We calculated the maximum gap near the Fermi level and defect formation energy of 9 point defects in crystals that contain scandium with PBE in the unnamed plane-wave code, and the results are listed below.

```
crystal     crystal structure                                               defect  max. gap near the Fermi level (eV)  defect formation energy (eV)
ScNbPb2O6                Amm2                         Pb vacancy, cell of 29 atoms                               2.849                           4.4
YScSi2O7                   C2                    Li interstitial, cell of 34 atoms                               4.854                           1.4
ScAl3N4                 Pm-3m           N vacancy (next to 6 Al), cell of 31 atoms                               2.154                           5.3
Sc3Al2InN6               P4mm                  Al-on-In antisite, cell of 48 atoms                               0.325                          -3.1
Sc4Al3InN8               C2/m  N vacancy (next to 4 Al and 2 Sc), cell of 47 atoms                               0.631                           3.3
ScInSi2O7                  C2            O vacancy (site 3 of 4), cell of 32 atoms                               2.891                           5.1
ScInCdO4                  R3m                         In vacancy, cell of 27 atoms                               1.393                           8.1
Sc2AlInN4                  Cm    Al-on-Sc antisite (site 1 of 2), cell of 32 atoms                               1.562                           1.9
Sc2GaN3                  P3m1    Ga-on-Sc antisite (site 2 of 4), cell of 36 atoms                               2.033                           2.7
```

Knowing the maximum gap near the Fermi level of a crystal here tells you little about its defect formation energy. Taking the 4 crystals that contain oxygen on their own, their maximum gap near the Fermi level averages 2.997 eV. For the remaining crystals the mean is 1.341 eV.

These are neutral defects. The energies listed are for atoms exchanged with the pure elements.